**Poisson's ratio and density for a set of crystals of the Cu3Au type**

This table holds calculated values of the Poisson's ratio and density for 8 crystals of the Cu3Au type. All calculations used PBE and were run in VASP 6.6.1.

| crystal | Poisson's ratio | density (g/cm³) |
|---|---|---|
| Cd3Pd | 0.37 | 9.519 |
| Ti3Sn | 0.35 | 6.023 |
| ScIn3 | 0.33 | 6.909 |
| Cd3Mo | 0.31 | 9.375 |
| TiPd3 | 0.29 | 10.097 |
| Co3Au | 0.28 | 12.229 |
| Co3Ru | 0.26 | 10.094 |
| PtRu3 | 0.24 | 14.579 |

The highest Poisson's ratio belongs to Cd3Pd, at 0.37. The lowest belongs to PtRu3, at 0.24. As a rule, the density tends to be lower where the Poisson's ratio is higher. Against the tendency, the density of Cd3Pd is higher than that of ScIn3 (9.519 g/cm³ against 6.909 g/cm³), even though Cd3Pd has the higher Poisson's ratio (0.37 against 0.33).